We calculated the mean nearest-neighbour distance and work function of 9 films with (111) faces with PBEsol, using the unnamed plane-wave code. The results are collected in the table.

```
crystal         crystal structure                     film  mean nearest-neighbour distance (Å)  work function (eV)
CoPt3(111)             Cu3Au type                    4.4 Å                                2.605               5.593
Rb2SbCl6(111)               Fm-3m                    5.8 Å                                2.704               5.236
MnBe3(111)             Cu3Au type                    7.4 Å                                2.185               5.226
Cu9Ag6Au5(111)                  –  11 Å, Ag at the surface                                2.614               4.909
GdScPt6(111)                    –   9 Å, Sc at the surface                                2.788               4.903
AuSn2(111)               fluorite                    7.7 Å                                2.846               4.016
ThTl3(111)                      –  11 Å, Th at the surface                                3.251               3.757
Nb2Mo9(111)                     –  10 Å, Nb at the surface                                2.612               3.642
Ac3La(111)                      –   9 Å, Ac at the surface                                3.731               3.084
```

- The mean nearest-neighbour distance ranges from 2.185 Å for MnBe3(111) to 3.731 Å for Ac3La(111).
- In most cases, the crystals with a larger work function are those with a smaller mean nearest-neighbour distance.
- The tendency does not hold for GdScPt6(111) and Nb2Mo9(111). With 4.903 eV against 3.642 eV, GdScPt6(111) has the larger work function, but with 2.788 Å against 2.612 Å, its mean nearest-neighbour distance is larger.